The following table gives calculated band gaps for 6 crystals that contain phosphorus. The calculations used HSEsol and were carried out in the unnamed plane-wave code. Structural relaxation was done separately, with HSE06, ahead of the calculations reported here. The mean atomic mass is listed for reference only. It is taken from the formula and was not calculated.

| crystal | structure | band gap (eV) | mean atomic mass (u) |
|---|---|---|---|
| AlSiP3 | Pnma | 0.803 | 29.6 |
| Al2AsP | P2_1/m | 0.971 | 40.0 |
| Al3GaAs2P2 | P-1 | 1.007 | 45.3 |
| AlGa3As2P2 | P-1 | 1.034 | 56.0 |
| Ga2AsP | P2_1/m | 1.035 | 61.3 |
| Al5Ga3As4P4 | Cm | 1.048 | 48.0 |

The table shows a positive tendency between band gap and mean atomic mass. A larger band gap mostly comes with a higher mean atomic mass. A counterexample: Al5Ga3As4P4 (band gap 1.048 eV, mean atomic mass 48.0 u) and AlGa3As2P2 (band gap 1.034 eV, mean atomic mass 56.0 u). The band gap of Al5Ga3As4P4 is larger, yet its mean atomic mass is lower. Of the crystals listed, Al5Ga3As4P4 has the largest band gap (1.048 eV) and AlSiP3 has the smallest band gap (0.803 eV).